This table holds 8 crystals that contain gallium. Its columns give the minimum direct gap and effective hole mass. All values came from PBE+D3(BJ) calculations in GPAW 26.7.0. A prior relaxation with PBE supplied the crystal structures.

```json
[
  {"crystal": "Ga2O3 (R-3c)", "minimum direct gap (eV)": 2.57, "hole mass (mₑ)": 1.4},
  {"crystal": "Al2GaInO6 (Cm)", "minimum direct gap (eV)": 2.02, "hole mass (mₑ)": 2.9},
  {"crystal": "Al3Ga3AsP5 (Pmm2)", "minimum direct gap (eV)": 1.54, "hole mass (mₑ)": 0.3},
  {"crystal": "AlGaS3 (R-3)", "minimum direct gap (eV)": 1.53, "hole mass (mₑ)": 0.6},
  {"crystal": "LiGaC (P6_3/mmc)", "minimum direct gap (eV)": 1.52, "hole mass (mₑ)": 0.3},
  {"crystal": "AlGa5As3P3 (Pm)", "minimum direct gap (eV)": 1.00, "hole mass (mₑ)": 0.2},
  {"crystal": "AlGa7As5P3 (Cm)", "minimum direct gap (eV)": 0.80, "hole mass (mₑ)": 0.1},
  {"crystal": "Ga5As4P (I-4)", "minimum direct gap (eV)": 0.47, "hole mass (mₑ)": 0.1}
]
```

The 4 crystals that contain phosphorus had a mean effective hole mass of 0.2 mₑ. The others averaged 1.3 mₑ. We saw a tendency in the table. Where the effective hole mass was larger, the minimum direct gap was mostly larger too. Al2GaInO6 went against this. Its effective hole mass was larger than that of Ga2O3 (2.9 mₑ against 1.4 mₑ). Yet its minimum direct gap was smaller: 2.02 eV against 2.57 eV.